Tellurium vacancies in crystals that contain tellurium: outward shift of the neighbours, defect formation energy and gap between filled and empty levels

The table lists the outward shift of the neighbours, defect formation energy and gap between filled and empty levels of 10 tellurium vacancies in crystals that contain tellurium. All values were calculated with PBEsol in VASP 6.6.1.

```
crystal	crystal structure	defect	mean outward shift of neighbours (Å)	defect formation energy (eV)	gap between filled and empty levels (eV)
ScBiSb2Te6	–	Te vacancy (site 4 of 6), sheet, cell of 19 atoms	-0.13	1.9	0.174
MgTe	Imm2	Te vacancy, +0.5% biaxial strain in the (110) plane, cell of 31 atoms	-0.39	1.8	1.821
Bi4Te5Se	–	Te vacancy (site 1 of 3), sheet, cell of 19 atoms	-0.09	1.5	0.552
ZnTe	P6_3mc	Te vacancy (site 1 of 3), cell of 35 atoms	-0.11	3.0	1.274
BiSbTe3	–	Te vacancy (next to 3 Bi and 3 Sb), sheet, cell of 19 atoms	-0.14	1.8	0.174
Zn2CdHg3Te6	P3m1	Te vacancy (site 6 of 6), cell of 35 atoms	-0.47	1.3	0.176
Ge3SnTe4	Cm	Te vacancy (site 2 of 3), cell of 23 atoms	-0.59	1.8	0.000
InSbTe3	–	Te vacancy (next to 2 In and 1 Sb), sheet, cell of 19 atoms	0.15	1.1	0.000
CdSn3Pb2Te6	P4/mmm	Te vacancy (next to 4 Cd and 2 Sn), cell of 23 atoms	-0.09	2.1	0.000
Pb2TeS	R-3m	Te vacancy, cell of 27 atoms	-0.11	2.1	0.168
```

The outward shift of the neighbours and the gap between filled and empty levels show no clear relation in this table.

Each defect is neutral, and its energy assumes that atoms are exchanged with the pure elements.